Listed here are 6 films with (010) faces with their work function and density of states near the Fermi level. The values come from calculations with PBE+D3(BJ), run in CP2K. The crystal structures had been relaxed with PBEsol before these calculations.

| crystal | crystal structure | film | work function (eV) | DOS within 0.2 eV of the Fermi level (states/eV per atom) |
|---|---|---|---|---|
| CuAsS(010) | Pnma | 7.5 Å | 5.0 | 0.306 |
| AgAu(010) | Pmmn | 6.1 Å | 4.7 | 0.350 |
| Al5Cu3Ag2(010) | C2/m | 6.2 Å | 4.6 | 0.373 |
| CuAuSn2(010) | Imm2 | 10.5 Å | 4.5 | 0.447 |
| AlBPN(010) | Cm | 4.6 Å | 4.3 | 0.300 |
| Al3Cu2(010) | C2/m | 8.7 Å | 4.2 | 0.359 |

The density of states near the Fermi level ranges from 0.300 states/eV per atom for AlBPN(010) to 0.447 states/eV per atom for CuAuSn2(010). Across these crystals, densities of states near the Fermi level and work functions vary without evident connection.